For 6 crystals of space group R-3m that contain gold, I calculated lattice parameter a and elastic constant C13 with r2SCAN in the unnamed plane-wave code, and the table collects them. Mean atomic mass in the table comes from the formula, not from the calculations.

\begin{tabular}{lrrr}
\hline
crystal & mean atomic mass (u) & a (Å) & C13 (GPa) \\
\hline
AlGaAu2O4 & 69.3 & 2.95 & 108 \\
AlAu & 112.0 & 3.10 & 119 \\
AlFeAu2O4 & 67.6 & 2.96 & 114 \\
AlInAu2O4 & 75.0 & 3.09 & 116 \\
AuPt & 196.0 & 2.82 & 163 \\
ScAuO2 & 68.5 & 3.24 & 113 \\
\hline
\end{tabular}

The highest elastic constant C13 in the table belongs to AuPt at 163 GPa, and the lowest to AlGaAu2O4 at 108 GPa. Mostly, the crystals with a higher elastic constant C13 also show a higher mean atomic mass. An exception shows up with AlFeAu2O4, whose elastic constant C13 of 114 GPa is higher than that of AlGaAu2O4 (108 GPa). Its mean atomic mass, 67.6 u, is nonetheless lower than the 69.3 u of AlGaAu2O4.